The values in the table below are the defect formation energy, outward shift of the neighbours and maximum shift of a host atom of 20 point defects in crystals that contain calcium, calculated with PBEsol using GPAW 26.7.0.

| crystal | crystal structure | defect | defect formation energy (eV) | mean outward shift of neighbours (Å) | max. shift of a host atom (Å) |
|---|---|---|---|---|---|
| CaMnCoP2 | I-4m2 | Co-on-Mn antisite, cell of 25 atoms | -0.1 | 0.034 | 0.03 |
| Sr3CaHF7 | Amm2 | F vacancy (site 2 of 5), cell of 23 atoms | 6.6 | 0.001 | 0.05 |
| CaSe | rock salt | Ca vacancy, cell of 31 atoms | 2.6 | 0.053 | 0.05 |
| Ca2Ge2Sn | P4/mbm | Ca vacancy, cell of 29 atoms | 3.0 | -0.025 | 0.07 |
| Ca2Pd3Ge | R-3m | Ge vacancy, cell of 23 atoms | 2.8 | 0.023 | 0.08 |
| Ca3AsCl3 | Pm-3m | Cl-on-As antisite, cell of 28 atoms | 0.8 | 0.082 | 0.08 |
| CaGa2S4 | Cccm | Ca vacancy, cell of 27 atoms | 7.3 | 0.058 | 0.09 |
| CaIr2 | cubic Laves | Ca vacancy, cell of 23 atoms | 3.9 | -0.092 | 0.10 |
| CsCaH3 | cubic perovskite | Ca vacancy, cell of 39 atoms | 7.0 | 0.075 | 0.10 |
| CaLi2ZrAs4 | P4mm | Zr vacancy, cell of 31 atoms | 5.1 | 0.005 | 0.12 |
| CaBr2 | P4_2/mnm | Br vacancy, cell of 23 atoms | 4.2 | -0.110 | 0.13 |
| Na4CaCS | P-6m2 | C-on-S antisite, cell of 28 atoms | 7.8 | -0.095 | 0.13 |
| Ca3Ag3AsP2 | P-62m | Ca vacancy, cell of 26 atoms | 3.7 | -0.042 | 0.18 |
| Ca2IN | R-3m | N vacancy, cell of 27 atoms | 3.4 | 0.176 | 0.18 |
| CaCd3O4 | P4/mmm | Ca vacancy, cell of 31 atoms | 8.3 | 0.136 | 0.21 |
| CaSeO4 | I4_1/a | O vacancy, cell of 23 atoms | 1.1 | -0.111 | 0.21 |
| Ca3Zr3Sn2C2 | P-4m2 | Zr vacancy (site 1 of 2), cell of 29 atoms | 1.6 | 0.302 | 0.39 |
| CaGaGe | P6_3/mmc | Ge vacancy, cell of 35 atoms | 1.6 | -0.317 | 0.40 |
| CaMg3H8 | Immm | Mg vacancy (site 2 of 2), cell of 23 atoms | 3.1 | -0.154 | 0.82 |
| CaH2 | Pnma | Ca vacancy, cell of 23 atoms | 3.9 | 0.396 | 2.80 |

Between the maximum shift of a host atom and the defect formation energy I can see no clear relation in this table. The largest maximum shift of a host atom belongs to the Ca vacancy in CaH2 and the smallest maximum shift of a host atom belongs to the Co-on-Mn antisite in CaMnCoP2, with values of 2.80 Å and 0.03 Å. Averaged over the 4 crystals that contain hydrogen, the maximum shift of a host atom is 0.94 Å, compared with 0.15 Å for the rest.

The defect energies are for neutral defects, with atoms exchanged with the pure elements.